## Calculated volume per atom, density, formation energy and density of states near the Fermi level of crystals that contain tungsten

For 10 crystals that contain tungsten, the table gives the volume per atom, density, formation energy and density of states near the Fermi level as calculated with optB88-vdW in VASP 6.6.1.

| crystal | volume per atom (Å³) | density (g/cm³) | formation energy (eV/atom) | DOS within 0.2 eV of the Fermi level (states/eV per atom) |
|---|---|---|---|---|
| WSiGe (I4mm) | 14.77 | 10.666 | 0.009 | 0.180 |
| WP (WC type) | 14.80 | 12.048 | −0.363 | 0.407 |
| NbW2Si3Ge3 (I4mm) | 15.15 | 9.290 | −0.081 | 0.270 |
| AlW (P4/mmm) | 15.48 | 11.310 | 0.080 | 0.555 |
| HfW2Si3Ge3 (I4mm) | 15.55 | 10.064 | −0.075 | 0.264 |
| Al2W5Mo (P-4m2) | 15.57 | 14.249 | −0.093 | 0.444 |
| TiAl2W5 (P-4m2) | 15.63 | 13.559 | −0.126 | 0.500 |
| NbAl2W5 (P-4m2) | 15.87 | 13.947 | −0.109 | 0.310 |
| W3Mo5 (Im-3m) | 15.87 | 13.489 | −0.003 | 0.570 |
| ReW7 (C2/m) | 15.91 | 19.215 | 0.020 | 0.616 |

A higher density of states near the Fermi level mostly goes with a larger volume per atom. An exception is AlW: its density of states near the Fermi level is higher than that of NbAl2W5 (0.555 states/eV per atom against 0.310 states/eV per atom), yet its volume per atom is smaller (15.48 Å³ against 15.87 Å³). The density of states near the Fermi level of ReW7, 0.616 states/eV per atom, is the highest in the table, and that of WSiGe, 0.180 states/eV per atom, is the lowest. The 3 crystals that contain germanium have a mean density of states near the Fermi level of 0.238 states/eV per atom, the others one of 0.486 states/eV per atom.